Results for crystals that contain aluminium: density and volume per atom

The density and volume per atom given here for 10 crystals that contain aluminium were obtained by calculation, with GFN1-xTB as the method and tblite 0.8.0 as the code. No calculation is needed for the mean atomic mass, since it follows from the formula alone.

| crystal | structure | density (g/cm³) | volume per atom (Å³) | mean atomic mass (u) |
|---|---|---|---|---|
| Al3Ga2InAs2P4 | P1 | 3.75 | 22.48 | 51 |
| Al3BAs4 | Amm2 | 4.18 | 19.46 | 49 |
| Al2Ga4SbP5 | Cm | 3.70 | 22.82 | 51 |
| Al2In2AsP3 | Cm | 3.96 | 23.67 | 56 |
| Al2Ga2As3P | Amm2 | 4.15 | 22.46 | 56 |
| Al5GaP6 | Cm | 2.50 | 21.61 | 33 |
| Al3Ga3SbAs5 | Cm | 4.62 | 23.54 | 66 |
| Al2Ga2AsP3 | Cm | 3.40 | 22.03 | 45 |
| AlGa2BAs4 | P3m1 | 4.80 | 20.61 | 60 |
| AlGa2InP4 | Cm | 3.67 | 22.88 | 51 |

For most pairs of crystals in the table, the one whose density is higher also has the higher mean atomic mass. The comparison between Al3BAs4 and Al3Ga2InAs2P4 departs from this pattern, since Al3BAs4 has the higher density, 4.18 g/cm³ against 3.75 g/cm³, while its mean atomic mass is lower, 49 u against 51 u. Density is the mean atomic mass divided by the volume per atom, so a crystal with heavier atoms can still be less dense if each atom has enough room. This is the case for Al3Ga2InAs2P4: its volume per atom is 22.48 Å³, while that of Al3BAs4 is 19.46 Å³.